**Crystals of four elements: calculated mean nearest-neighbour distance, formation energy and effective hole mass**

The table below contains 9 crystals of four elements, together with their mean nearest-neighbour distance, formation energy and effective hole mass as calculated in the unnamed code with r2SCAN+D3(BJ).

| crystal | mean nearest-neighbour distance (Å) | formation energy (eV/atom) | hole mass (mₑ) |
|---|---|---|---|
| SiGe2SnO8 (P-1) | 1.835 | -2.09 | 1.347 |
| Na2La2Si3O10 (I4/mmm) | 1.885 | -3.01 | 1.282 |
| Zn3GaInO6 (R3m) | 1.966 | -1.81 | 1.089 |
| NbReMoS6 (Cm) | 2.398 | -1.07 | 0.838 |
| ZnSnAsP (Cc) | 2.423 | -0.26 | 0.156 |
| WMo3Se6S2 (Cm) | 2.464 | -0.80 | 0.911 |
| AlGa2In3As6 (C2) | 2.503 | -0.41 | 0.112 |
| Zn4CdTe4Se (Imm2) | 2.576 | -0.58 | 0.258 |
| ZrHf2Se4S2 (Cm) | 2.598 | -1.67 | 0.366 |

The table shows a tendency for the effective hole mass to be smaller in crystals whose formation energy is higher. One exception concerns WMo3Se6S2 and ZrHf2Se4S2. The formation energy is higher for WMo3Se6S2 (-0.80 eV/atom) than for ZrHf2Se4S2 (-1.67 eV/atom), while the effective hole mass of WMo3Se6S2, at 0.911 mₑ, is larger than that of ZrHf2Se4S2, at 0.366 mₑ. Separating the 3 crystals that contain oxygen from the rest gives a mean effective hole mass of 1.239 mₑ for the former and 0.440 mₑ for the latter.